**Calculated defect formation energy and maximum shift of a host atom of point defects in crystals that contain oxygen**

This table contains defect formation energy and maximum shift of a host atom of 19 point defects in crystals that contain oxygen. The values come from PBEsol calculations run in the unnamed plane-wave code.

```json
[
  {"crystal": "WO3", "crystal structure": "P4/nmm", "defect": "Cu interstitial, cell of 33 atoms", "defect formation energy (eV)": 1.538, "max. shift of a host atom (Å)": 0.065},
  {"crystal": "Zr2HfTiO8", "crystal structure": "C222", "defect": "O vacancy (next to 1 Hf, 1 Ti and 1 Zr), cell of 35 atoms", "defect formation energy (eV)": 6.028, "max. shift of a host atom (Å)": 0.099},
  {"crystal": "ZrTiO4", "crystal structure": "P2/c", "defect": "O vacancy (next to 1 Ti and 2 Zr), cell of 35 atoms", "defect formation energy (eV)": 5.985, "max. shift of a host atom (Å)": 0.133},
  {"crystal": "HfTiO4", "crystal structure": "P2_1", "defect": "O vacancy (site 1 of 4), cell of 23 atoms", "defect formation energy (eV)": 5.645, "max. shift of a host atom (Å)": 0.140},
  {"crystal": "Sr2Ca2Sb2O", "crystal structure": "Imm2", "defect": "Sr vacancy (10-fold site), cell of 34 atoms", "defect formation energy (eV)": 4.005, "max. shift of a host atom (Å)": 0.143},
  {"crystal": "KLaTi2O6", "crystal structure": "Amm2", "defect": "O vacancy (site 2 of 3), cell of 39 atoms", "defect formation energy (eV)": 4.785, "max. shift of a host atom (Å)": 0.160},
  {"crystal": "La2Ti2O7", "crystal structure": "Fd-3m", "defect": "Li interstitial, cell of 45 atoms", "defect formation energy (eV)": 0.279, "max. shift of a host atom (Å)": 0.177},
  {"crystal": "LaOF", "crystal structure": "R-3m", "defect": "La vacancy, cell of 23 atoms", "defect formation energy (eV)": 14.180, "max. shift of a host atom (Å)": 0.243},
  {"crystal": "MgZnSn2O6", "crystal structure": "R3", "defect": "O vacancy (site 1 of 2), cell of 39 atoms", "defect formation energy (eV)": 3.857, "max. shift of a host atom (Å)": 0.255},
  {"crystal": "SrSb2O6", "crystal structure": "P-31m", "defect": "Sb vacancy, cell of 26 atoms", "defect formation energy (eV)": 13.581, "max. shift of a host atom (Å)": 0.257},
  {"crystal": "Mg2AlInP2O10", "crystal structure": "P2_1", "defect": "O vacancy (site 5 of 10), cell of 31 atoms", "defect formation energy (eV)": 4.973, "max. shift of a host atom (Å)": 0.265},
  {"crystal": "TiAlO3", "crystal structure": "R3c", "defect": "O vacancy, cell of 39 atoms", "defect formation energy (eV)": 6.165, "max. shift of a host atom (Å)": 0.317},
  {"crystal": "ZrHf2TaO8", "crystal structure": "Amm2", "defect": "Ta interstitial, cell of 25 atoms", "defect formation energy (eV)": 4.304, "max. shift of a host atom (Å)": 0.337},
  {"crystal": "PbSb2S3O3", "crystal structure": "Cm", "defect": "O vacancy (site 1 of 2), cell of 26 atoms", "defect formation energy (eV)": 2.713, "max. shift of a host atom (Å)": 0.431},
  {"crystal": "InCuO2", "crystal structure": "R-3m", "defect": "In interstitial, cell of 29 atoms", "defect formation energy (eV)": 2.073, "max. shift of a host atom (Å)": 0.674},
  {"crystal": "CsOs2O6", "crystal structure": "Fd-3m", "defect": "Os interstitial, cell of 37 atoms", "defect formation energy (eV)": 3.862, "max. shift of a host atom (Å)": 0.788},
  {"crystal": "YScSi2O7", "crystal structure": "C2", "defect": "O interstitial, cell of 34 atoms", "defect formation energy (eV)": 1.588, "max. shift of a host atom (Å)": 0.822},
  {"crystal": "SnSiO4", "crystal structure": "C222_1", "defect": "O interstitial, cell of 25 atoms", "defect formation energy (eV)": 1.492, "max. shift of a host atom (Å)": 0.959},
  {"crystal": "SrTa2O6", "crystal structure": "P4/mmm", "defect": "Ta vacancy, cell of 35 atoms", "defect formation energy (eV)": 14.850, "max. shift of a host atom (Å)": 1.525}
]
```

The defect formation energy ranges from 0.279 eV for the Li interstitial in La2Ti2O7 to 14.850 eV for the Ta vacancy in SrTa2O6. Within this set, maximum shift of a host atom does not follow defect formation energy in any clear way. Averaged over the 3 entries that contain strontium, the defect formation energy is 10.812 eV, compared with 4.342 eV for the rest. Each defect is neutral, and the reference for its energy is the pure elements with which atoms are exchanged.